### Mean nearest-neighbour distance and density across crystals of three elements

The table lists mean nearest-neighbour distance and density for 12 crystals of three elements, calculated with CHGNet 0.3.0 in the chgnet package. The mean atomic mass column follows directly from each formula and was not calculated.

| crystal | structure | mean nearest-neighbour distance (Å) | density (g/cm³) | mean atomic mass (u) |
|---|---|---|---|---|
| Si5GeC6 | P3m1 | 1.8973 | 3.669 | 24 |
| Mg4Se3S | Pm-3m | 2.7147 | 3.799 | 46 |
| Al5InN6 | Cm | 1.9201 | 4.028 | 28 |
| CoCO3 | R-3c | 1.4667 | 4.068 | 24 |
| MgCdTe2 | R3m | 2.8236 | 4.623 | 98 |
| Ga2In3As5 | I-4m2 | 2.5899 | 5.235 | 86 |
| BaTiO3 | P4mm | 2.0954 | 5.758 | 47 |
| BaCeO3 | cubic perovskite | 2.4205 | 6.048 | 65 |
| SrSnO3 | Pnma | 2.1751 | 6.135 | 51 |
| Y3TaO7 | C222_1 | 2.1142 | 6.147 | 51 |
| GaInAs2 | R-3m | 2.7709 | 6.272 | 84 |
| MgTaO3 | cubic perovskite | 2.1700 | 6.531 | 51 |

MgCdTe2 has the largest mean nearest-neighbour distance in the table, 2.8236 Å. The smallest mean nearest-neighbour distance, 1.4667 Å, belongs to CoCO3. Crystals with a higher mean atomic mass mostly have a larger mean nearest-neighbour distance. SrSnO3 departs from this. Its mean atomic mass is higher than that of Mg4Se3S (51 u against 46 u), yet its mean nearest-neighbour distance is smaller (2.1751 Å against 2.7147 Å).